The Fermi velocity and density of states near the Fermi level of elemental crystals compared

The table below lists the Fermi velocity and density of states near the Fermi level of 15 elemental crystals, all calculated with PBE in FLEUR.

| crystal | mean Fermi velocity (×10⁵ m/s) | DOS within 0.2 eV of the Fermi level (states/eV per atom) |
|---|---|---|
| Ga (Cmce) | 7.42 | 0.225 |
| Zn (R-3m) | 13.94 | 0.286 |
| Au (fcc) | 13.21 | 0.292 |
| Cu (hcp) | 9.46 | 0.338 |
| Si (I4_1/amd) | 12.77 | 0.356 |
| Al (P6/mmm) | 14.15 | 0.433 |
| Ge (Pm-3m) | 14.10 | 0.483 |
| In (P6_3/mmc) | 11.11 | 0.488 |
| Li (fcc) | 7.93 | 0.499 |
| In (I4_1/amd) | 12.42 | 0.568 |
| Bi (Pm-3m) | 16.35 | 0.577 |
| Te (Pm-3m) | 15.47 | 0.581 |
| In (P6/mmm) | 12.85 | 0.588 |
| Mo (bcc) | 7.80 | 0.634 |
| Hf (fcc) | 4.36 | 1.521 |

If we compare the Fermi velocity with the density of states near the Fermi level, no clear pattern emerges from these crystals.